For 10 crystals of space group F-43m, the density and volume per atom were calculated with LDA using VASP 6.6.1, and the results are given below.

```
crystal	density (g/cm³)	volume per atom (Å³)
Li2AlPd	4.58	13.3
MgGa4CdO8	6.03	10.7
BaSrTiSnO6	6.39	12.7
LaDyZnCd	8.05	24.7
LiMgAuSn	8.23	17.5
TiNi5	8.61	11.0
ZrNi5	9.11	11.7
YInAg4	9.38	18.7
Cu2AgSn	9.77	15.0
HfNi5	11.33	11.5
```

At 11.33 g/cm³, the density of HfNi5 is the highest in the table. The lowest is that of Li2AlPd, at 4.58 g/cm³. No clear connection between the density and the volume per atom appears in these data.

Density is the mean atomic mass divided by the volume per atom. With mass in u and volume in Å³, multiplying by 1.6605 gives g/cm³. The 3 crystals that contain nickel have a mean density of 9.68 g/cm³, the others one of 7.49 g/cm³. Going down the group gives a density that rises throughout: TiNi5 8.61 g/cm³, ZrNi5 9.11 g/cm³, HfNi5 11.33 g/cm³.